For 17 crystals that contain germanium, formation energy, mean nearest-neighbour distance and minimum direct gap were computed at the PBE level with VASP, as listed below. Some of these crystals exist only on paper, and calculations of this kind do not show which of them can be made.

```
crystal        structure  formation energy (eV/atom)  mean nearest-neighbour distance (Å)  minimum direct gap (eV)
GeSnO4               I-4                      -1.475                                 1.80                     2.93
Hf2GeO6               C2                      -2.753                                 1.84                     4.47
ZrSiGe3SnN8           Pm                      -0.284                                 1.85                     1.39
SiGeSn2O8           Imm2                      -1.789                                 1.88                     1.38
Zr2SiGeO8           Cmm2                      -2.643                                 1.89                     2.47
Zr6SiGeO16            C2                      -3.126                                 1.93                     4.13
MnGeO3               R-3                      -1.559                                 1.95                     1.01
HfTi2GeO8           Pmmm                      -2.769                                 1.96                     1.63
ZrHfGe2O6           Amm2                      -2.392                                 1.96                     3.04
TiCd2GeO6             R3                      -1.837                                 1.98                     2.31
Lu2Ge2O7           Fd-3m                      -2.654                                 1.98                     3.41
MgZn3GeO6            R3m                      -1.550                                 1.98                     0.28
Mg2ZnGeO4           P4mm                      -1.831                                 2.10                     1.73
BaZr2GeO6           Pmm2                      -2.815                                 2.14                     3.44
Si2Ge3Sn          Pmn2_1                       0.059                                 2.44                     0.24
TiGe         zinc blende                       0.420                                 2.53                     0.25
K2Au2GeSe4          Fddd                      -0.642                                 2.66                     1.31
```

The minimum direct gap and the formation energy tend to move in opposite directions across the table. Counterexample: GeSnO4, minimum direct gap 2.93 eV, formation energy -1.475 eV/atom, against HfTi2GeO8, minimum direct gap 1.63 eV, formation energy -2.769 eV/atom. The minimum direct gap is larger for GeSnO4, the formation energy higher.